I used GPAW 26.7.0 with PBE to calculate the substitution energy and maximum gap near the Fermi level of 10 aluminium-doped crystals that contain oxygen. The table collects the results.

| crystal | crystal structure | defect | substitution energy (eV) | max. gap near the Fermi level (eV) |
|---|---|---|---|---|
| Ni2SiO4 | spinel | Al-doped, cell of 28 atoms | -4.11 | 0.823 |
| ZrHfSi2O8 | I-4m2 | Al-doped, cell of 36 atoms | 2.55 | 4.517 |
| GeO2 | P4_12_12 | Al-doped, cell of 24 atoms | -0.97 | 3.128 |
| Si2GeO6 | C2 | Al-doped, cell of 36 atoms | -1.22 | 4.447 |
| Si3GeO8 | Immm | Al-doped, cell of 36 atoms | 0.61 | 3.468 |
| In2CdO4 | spinel | Al-doped, cell of 28 atoms | -3.02 | 0.945 |
| Mg2SiGeO6 | R3 | Al-doped, cell of 40 atoms | 1.69 | 4.332 |
| Mg4ZnO5 | R-3m | Al-doped, cell of 40 atoms | -0.85 | 3.236 |
| SiO2 | R32 | Al-doped, cell of 27 atoms | 2.30 | 5.357 |
| SiGeO4 | P-42_1m | Al-doped, cell of 24 atoms | 0.65 | 2.607 |

- I find that a larger maximum gap near the Fermi level usually goes with a higher substitution energy here.
- The tendency does not hold for Al-doped Si2GeO6 and Al-doped SiGeO4. The maximum gap near the Fermi level of Al-doped Si2GeO6 is larger (4.447 eV against 2.607 eV), but its substitution energy (-1.22 eV) is lower than that of Al-doped SiGeO4 (0.65 eV).
- In maximum gap near the Fermi level, Al-doped ZrHfSi2O8 and Al-doped Si2GeO6 are almost equal, at 4.517 eV and 4.447 eV. In substitution energy they are not, at 2.55 eV and -1.22 eV.
- In this table the largest maximum gap near the Fermi level belongs to Al-doped SiO2, with 5.357 eV, and the smallest maximum gap near the Fermi level to Al-doped Ni2SiO4, with 0.823 eV.

All defects are treated as neutral. Their energies refer to exchange of atoms with the pure elements.